For 8 crystals of space group R-3m that contain gallium, we calculate the maximum atomic spin moments with PBE, running the calculations in FLEUR, and collect the results in the table below. The structures come from an earlier relaxation with PBEsol. The mean atomic mass does not come from the calculations. It follows directly from the chemical formula.

| crystal | max. spin moment of an atom (μB) | mean atomic mass (u) |
|---|---|---|
| Mn2GaCo4Ge | 2.7 | 61 |
| Mn2GaCo4Sn | 2.8 | 67 |
| Eu2Al3Ga | 6.7 | 76 |
| MnGa2Pt4Re | 3.6 | 145 |
| GaCo | 0.8 | 64 |
| Mn2GaCo4Pb | 2.9 | 78 |
| GdGa | 7.0 | 113 |
| Mn2GaCo4Si | 2.7 | 55 |

Where the maximum atomic spin moment is larger, the mean atomic mass tends to be higher too. Compare Mn2GaCo4Si with GaCo. The maximum atomic spin moment is larger for Mn2GaCo4Si, 2.7 μB against 0.8 μB, and still the mean atomic mass of Mn2GaCo4Si is lower: 55 u against 64 u. GdGa has the largest maximum atomic spin moment in the table, 7.0 μB, while GaCo has the smallest, 0.8 μB.

Some of these crystals exist only on paper, and calculations of this kind do not reveal which of them can be made.